What follows are calculated distance to the site's neighbours, change in volume per atom and maximum gap near the Fermi level for 7 iron-doped crystals that contain silicon. I did the calculations in VASP at the r2SCAN level.

```
crystal    crystal structure                      defect  mean distance to neighbours (Å)  change in volume (%)  max. gap near the Fermi level (eV)
SiC                   P6_3mc  Fe-doped, cell of 32 atoms                             1.90                   0.2                               0.779
Si3GeO8                 Immm  Fe-doped, cell of 36 atoms                             1.86                   1.1                               1.221
ScNbSi2O8              I-4m2  Fe-doped, cell of 36 atoms                             1.75                   1.7                               1.119
KAlSiO4                 P6_3  Fe-doped, cell of 42 atoms                             1.78                   1.5                               2.033
Si5SnC6                 P31m  Fe-doped, cell of 36 atoms                             2.01                   0.8                               0.842
Si                   diamond  Fe-doped, cell of 32 atoms                             2.26                  -0.9                               0.657
SiO2                  P3_221  Fe-doped, cell of 27 atoms                             1.76                   2.5                               2.685
```

Where the maximum gap near the Fermi level is larger, the change in volume per atom is mostly larger as well. Fe-doped Si3GeO8 and Fe-doped ScNbSi2O8 don't fit the trend. Although Fe-doped Si3GeO8 has the larger maximum gap near the Fermi level (1.221 eV versus 1.119 eV), its change in volume per atom is smaller: 1.1 % against 1.7 %. The 4 crystals that contain oxygen have a mean maximum gap near the Fermi level of 1.764 eV. For the others it is 0.759 eV.